**Calculated band gaps of crystals of space group P3m1**

For 14 crystals of space group P3m1, the band gaps were calculated with G0W0@PBE using VASP. The results are given in the table. The calculations used crystal structures that had been relaxed with PBE+D3(BJ). Unlike the other columns, the mean atomic mass was derived from the formula.

```
crystal	band gap (eV)	mean atomic mass (u)
SiSeS	1.405	46
SiGeN2	2.377	32
Al2SeS	2.219	41
ZrMoTeO8	5.403	40
ZrSnSeS3	1.128	64
Hf3Se5S	0.925	107
Zr2SeS3	1.157	60
AlGaSeS	2.056	52
Zn2AsI	1.034	83
SnPbP2	0.812	97
SiPbP2	0.610	74
Zn2IN	0.752	68
Al4TeSe2S	1.421	53
Be3CS	2.128	14
```

Of the crystals in the table, ZrMoTeO8 has the largest band gap (5.403 eV) and SiPbP2 the smallest band gap (0.610 eV). The mean atomic mass tends to decrease as the band gap increases: crystals whose band gap is larger mostly have a lower mean atomic mass. Hf3Se5S and SiPbP2 do not follow this trend. Hf3Se5S has the larger band gap (0.925 eV against 0.610 eV), but its mean atomic mass is higher (107 u against 74 u). A further exception is ZrMoTeO8: its band gap of 5.403 eV is larger than that of Be3CS (2.128 eV), yet its mean atomic mass of 40 u is higher than that of Be3CS (14 u). The mean band gap is 2.563 eV over the 3 entries that contain zirconium and 1.431 eV over all other entries.